# Calculated volume per atom and net spin moment per atom of crystals of space group Cmcm that contain boron

For 8 crystals of space group Cmcm that contain boron we ran PBE calculations in VASP. The table shows the resulting volume per atom and net spin moment per atom. The mean atomic mass in the table is not a calculated result. It follows directly from the formula.

| crystal | volume per atom (Å³) | net moment per atom (μB) | mean atomic mass (u) |
|---|---|---|---|
| Ta3Ni4B7 | 9.38 | 0.00 | 61 |
| ScMn2OsB4 | 9.80 | 0.00 | 49 |
| Zn5Fe6CuB3 | 11.08 | 0.52 | 51 |
| V2B2C | 8.20 | 0.00 | 27 |
| TiFe3B4 | 8.61 | 0.15 | 32 |
| Y3CoB7 | 11.34 | 0.00 | 36 |
| Y3CrB7 | 11.57 | 0.07 | 36 |
| Fe2SiB2 | 9.18 | 0.49 | 32 |

The 3 crystals that contain iron have a mean net spin moment per atom of 0.39 μB. For the others the mean is 0.01 μB. In this table there is no clear relation between net spin moment per atom and mean atomic mass.

Keep in mind that PBE usually overestimates volumes a little, so its densities are slightly too low.